In the table below, 10 crystals of space group Pmm2 that contain oxygen are listed together with their band gaps, which were calculated with PBEsol using CP2K 2026.2. Unlike the other columns, the mean atomic mass was not calculated but derived from the formula.

```
crystal    band gap (eV)  mean atomic mass (u)
ZrHf2SnO8          2.368                 57.91
ZrHf2SiO8          1.751                 50.36
Ba2ScTaO6          1.174                 59.66
ZrHf2GeO8          1.096                 54.07
SrTaNO2            0.879                 62.91
Nb2AuBiO6          0.660                 68.78
AuSn2BiO6          0.524                 73.94
AuSn2AsO6          0.194                 60.53
CrWO6              0.000                 41.48
KVSO               0.000                 34.52
```

In this set of crystals, the band gap shows no clear dependence on the mean atomic mass. Along ZrHf2SiO8 1.751 eV, ZrHf2GeO8 1.096 eV, ZrHf2SnO8 2.368 eV, where only one element moves down its group, the band gap does not follow a single direction. With PBEsol, calculated band gaps usually fall below the measured values. It cannot be concluded from these calculations that all of the crystals listed can be made, since some exist only on paper.